Crystals of space group P-3m1, calculated volume per atom and density

For 6 crystals of space group P-3m1, unnamed-code calculations at the PBE level give the volume per atom and density shown below. Mean atomic masses are fixed by the formulas and need no calculation.

| crystal | mean atomic mass (u) | volume per atom (Å³) | density (g/cm³) |
|---|---|---|---|
| Si5P3 | 29 | 22.55 | 2.1 |
| GeSn2 | 103 | 32.33 | 5.3 |
| ZnSn2N2 | 66 | 16.68 | 6.6 |
| Hg2S3 | 99 | 21.94 | 7.5 |
| MgNi5Te6 | 90 | 19.84 | 7.6 |
| Re3B2 | 116 | 12.19 | 15.8 |

Crystals with a larger volume per atom mostly have a lower density. GeSn2 and Si5P3 break the pattern. The volume per atom of GeSn2 is larger (32.33 Å³ against 22.55 Å³), but its density is higher (5.3 g/cm³ against 2.1 g/cm³). Heavier atoms make GeSn2 the denser crystal: 103 u on average, against 29 u for Si5P3. That more than offsets its larger volume per atom. The volume per atom is largest for GeSn2, at 32.33 Å³, and smallest for Re3B2, at 12.19 Å³.